The table lists the change in volume per atom and distance to the site's neighbours of 15 yttrium-doped crystals that contain oxygen. All values were calculated with PET-OMat-S in UPET 0.3.1.

```
crystal   crystal structure                     defect  change in volume (%)  mean distance to neighbours (Å)
Al2SiO5                Pnma  Y-doped, cell of 32 atoms                 6.503                           2.1966
VO2                P4_2/mnm  Y-doped, cell of 24 atoms                 5.101                           2.2004
LiNbO3                  R3c  Y-doped, cell of 40 atoms                 3.671                           2.2409
Zr3GeO8               I-42m  Y-doped, cell of 24 atoms                 3.130                           2.3381
ZnO                wurtzite  Y-doped, cell of 36 atoms                 2.802                           2.1500
HfSiO4             I4_1/amd  Y-doped, cell of 36 atoms                 2.446                           2.3010
ScNbO4                 P2/c  Y-doped, cell of 24 atoms                 2.311                           2.2582
ZrCdO3                  R3c  Y-doped, cell of 30 atoms                 2.102                           2.2639
ZrHfO4                P-4m2  Y-doped, cell of 24 atoms                 1.798                           2.2679
BaZrO3               I4/mcm  Y-doped, cell of 40 atoms                 1.347                           2.2315
ScAlO3                 Pnma  Y-doped, cell of 40 atoms                 1.315                           2.3656
Zr4HfO10               I4/m  Y-doped, cell of 60 atoms                 1.218                           2.3131
BaO2                 I4/mmm  Y-doped, cell of 24 atoms                -0.323                           2.6164
LaTiNO2          I2_12_12_1  Y-doped, cell of 30 atoms                -0.555                           2.3590
Bi2SeO2              I4/mmm  Y-doped, cell of 25 atoms                -0.724                           2.2787
```

The change in volume per atom and the distance to the site's neighbours tend to move in opposite directions. A crystal with a larger change in volume per atom usually has a smaller distance to the site's neighbours. Y-doped Zr3GeO8 does not fit the trend when compared with Y-doped BaZrO3. It has the larger change in volume per atom of the two (3.130 % and 1.347 %). However, its distance to the site's neighbours is larger (2.3381 Å and 2.2315 Å).